Computed values of distance to the site's neighbours and change in volume per atom across arsenic-doped crystals that contain nitrogen

Calculations with PET-OMat-S in UPET 0.3.1 were carried out for 9 arsenic-doped crystals that contain nitrogen. The table gives the resulting distance to the site's neighbours and change in volume per atom.

| crystal | crystal structure | defect | mean distance to neighbours (Å) | change in volume (%) |
|---|---|---|---|---|
| InN | wurtzite | As-doped, cell of 36 atoms | 2.5202 | 3.652 |
| ZrN | rock salt | As-doped, cell of 32 atoms | 2.5126 | 4.390 |
| ZrWN2 | P-6m2 | As-doped, cell of 32 atoms | 2.4596 | 4.492 |
| Ga2InN3 | P6_3mc | As-doped, cell of 36 atoms | 2.4184 | 4.070 |
| Al3InN4 | P-43m | As-doped, cell of 32 atoms | 2.3344 | 5.009 |
| GaAlN2 | Cm | As-doped, cell of 24 atoms | 2.2660 | 7.451 |
| ZnCN2 | I-42d | As-doped, cell of 32 atoms | 1.8045 | 4.836 |
| SiN2 | Pa-3 | As-doped, cell of 24 atoms | 1.7857 | 8.971 |
| NiCN2 | Cmcm | As-doped, cell of 32 atoms | 1.7788 | 4.792 |

The largest change in volume per atom in the table belongs to As-doped SiN2 (8.971 %), the smallest to As-doped InN (3.652 %). As a rule, the crystals whose change in volume per atom is larger are those whose distance to the site's neighbours is smaller. The tendency is not without exceptions.

The tendency does not hold for As-doped GaAlN2 and As-doped NiCN2: with 7.451 % the change in volume per atom of As-doped GaAlN2 is larger than the 4.792 % of As-doped NiCN2, while the distance to the site's neighbours of As-doped GaAlN2, 2.2660 Å, is larger than that of As-doped NiCN2, 1.7788 Å. Among the crystals in the table, 3 contain indium. Their mean change in volume per atom is 4.244 %, while that of the rest is 5.822 %.